Here we look at 10 crystals that contain oxygen. The table shows their band gap and volume per atom. We calculated these values with LAK, using VASP.

```
crystal             band gap (eV)  volume per atom (Å³)
Mo2As2O (R-3m)               0.00                20.781
BaSrRu2O6 (P4/mmm)           0.00                13.048
NaNdZr2O6 (Fm-3m)            0.00                14.265
WMoO6 (Fm-3m)                0.63                13.902
Ta2O5 (Pmmn)                 3.16                14.101
NbIn2SbO8 (P2)               3.23                12.443
CaSb2O6 (P-31m)              3.71                13.475
Mg2TiGeO6 (R3)               3.77                10.134
TaInO4 (P2/c)                4.37                12.406
Si3GeO8 (C2/m)               5.11                 8.233
```

There is a tendency in the table. Crystals with a larger volume per atom generally show a smaller band gap. It holds for most crystals, but not necessarily for all. Be careful with this trend. For Ta2O5, the volume per atom is 14.101 Å³ and the band gap is 3.16 eV. For BaSrRu2O6, the volume per atom is 13.048 Å³ and the band gap is 0.00 eV. Here the larger volume per atom comes with a band gap that is larger. NaNdZr2O6 and Ta2O5 make an instructive pair. The volume per atom is 14.265 Å³ for NaNdZr2O6 and 14.101 Å³ for Ta2O5. The band gap, however, is 0.00 eV for NaNdZr2O6 and 3.16 eV for Ta2O5.